**Crystals of four elements and their formation energy and mean nearest-neighbour distance**

For 9 crystals of four elements, the table gives formation energy and mean nearest-neighbour distance. The values come from r2SCAN calculations run in VASP 6.6.1.

| crystal | formation energy (eV/atom) | mean nearest-neighbour distance (Å) |
|---|---|---|
| KNaNb2O6 (Pmma) | -2.791 | 2.14 |
| Ba2TaBiO6 (Pmm2) | -2.685 | 2.13 |
| Nb2SnPb3O9 (Pm) | -2.087 | 2.05 |
| Cd4TeSe2S (P1) | -0.699 | 2.62 |
| GaIn5As2P4 (P1) | -0.386 | 2.49 |
| Ti3WSi2Ge2 (Pmmm) | -0.283 | 2.58 |
| TaNb2WMo (Amm2) | -0.094 | 2.76 |
| InAg9AuBi (Amm2) | 0.006 | 2.91 |
| NiCu4AgSn2 (Pm) | 0.044 | 2.63 |

The mean nearest-neighbour distance is largest for InAg9AuBi and smallest for Nb2SnPb3O9, at 2.91 Å and 2.05 Å respectively. As a rule, the entries with a larger mean nearest-neighbour distance are also those with a higher formation energy. Compare KNaNb2O6 with Nb2SnPb3O9. KNaNb2O6 has the larger mean nearest-neighbour distance, 2.14 Å against 2.05 Å, and still its formation energy of -2.791 eV/atom is lower than the -2.087 eV/atom of Nb2SnPb3O9.